## Crystals that contain zinc, with calculated elastic constant C33, elastic constant C12 and Debye temperature

This table lists the elastic constant C33, elastic constant C12 and Debye temperature of 9 crystals that contain zinc. All values were calculated with Stillinger-Weber in LAMMPS.

| crystal | structure | C33 (GPa) | C12 (GPa) | elastic Debye temperature (K) |
|---|---|---|---|---|
| Zn3Cd2Se4S | R3m | 107.79 | 43.5 | 284 |
| ZnHg4S5 | I-4m2 | 94.96 | 48.0 | 204 |
| Zn4Hg2SeS5 | P3m1 | 121.66 | 63.1 | 252 |
| ZnHg3Se4 | P3m1 | 82.58 | 44.0 | 182 |
| Zn5Cd2S7 | R3m | 130.53 | 57.3 | 331 |
| ZnCdSe2 | P3m1 | 95.79 | 43.3 | 264 |
| Zn5Cd2Se7 | R3m | 96.94 | 45.9 | 268 |
| ZnCd3Se3S | R3m | 114.00 | 36.0 | 278 |
| Zn5Cd2Te7 | R3m | 76.16 | 38.3 | 203 |

Zn5Cd2S7 has the highest elastic constant C33 in the table, at 130.53 GPa. The lowest elastic constant C33 belongs to Zn5Cd2Te7, at 76.16 GPa. Across the table, a higher elastic constant C33 tends to go with a higher Debye temperature.

Compare Zn4Hg2SeS5 with Zn3Cd2Se4S. Although Zn4Hg2SeS5 has the higher elastic constant C33 (121.66 GPa, against 107.79 GPa), its Debye temperature of 252 K is lower than the 284 K of Zn3Cd2Se4S. The 5 crystals that contain sulfur have a mean elastic constant C33 of 113.79 GPa. The others have a mean of 87.87 GPa.